## Density and mean nearest-neighbour distance of crystals that contain yttrium

For 11 crystals that contain yttrium, we calculated the density and mean nearest-neighbour distance with PBE, using VASP. The results are collected in the table below. The mean atomic mass is given for reference and follows from the formula, not from the calculations.

\begin{tabular}{lrrr}
\hline
crystal & mean atomic mass (u) & density (g/cm³) & mean nearest-neighbour distance (Å) \\
\hline
NaY2Zn8In (Pmm2) & 69.9 & 6.0 & 2.741 \\
CsY2AsC (P4mm) & 79.5 & 3.7 & 2.746 \\
GdYO2 (R3m) & 69.5 & 6.1 & 2.286 \\
YHfTi2 (Pmm2) & 90.8 & 6.8 & 3.001 \\
YZnSn (Imma) & 91.0 & 6.7 & 2.973 \\
Y2CuO4 (I4/mmm) & 43.6 & 5.8 & 2.117 \\
LiY6Ag (P-6m2) & 81.0 & 4.7 & 3.361 \\
YScN2 (C2/m) & 40.5 & 5.1 & 2.304 \\
YGa3N4 (Cmmm) & 44.3 & 6.6 & 2.148 \\
YAlInN3 (Cm) & 45.5 & 5.1 & 2.037 \\
YSc2Al2N5 (R3m) & 30.3 & 4.6 & 2.190 \\
\hline
\end{tabular}

The mean atomic mass and the mean nearest-neighbour distance broadly rise together: a higher mean atomic mass usually goes with a larger mean nearest-neighbour distance. Compared with YScN2, YAlInN3 has a higher mean atomic mass (45.5 u versus 40.5 u) but a mean nearest-neighbour distance that is smaller (2.037 Å versus 2.304 Å), contrary to the general tendency. With almost equal mean atomic masses (79.5 u for CsY2AsC, 81.0 u for LiY6Ag), the two crystals still differ distinctly in mean nearest-neighbour distance: 2.746 Å against 3.361 Å.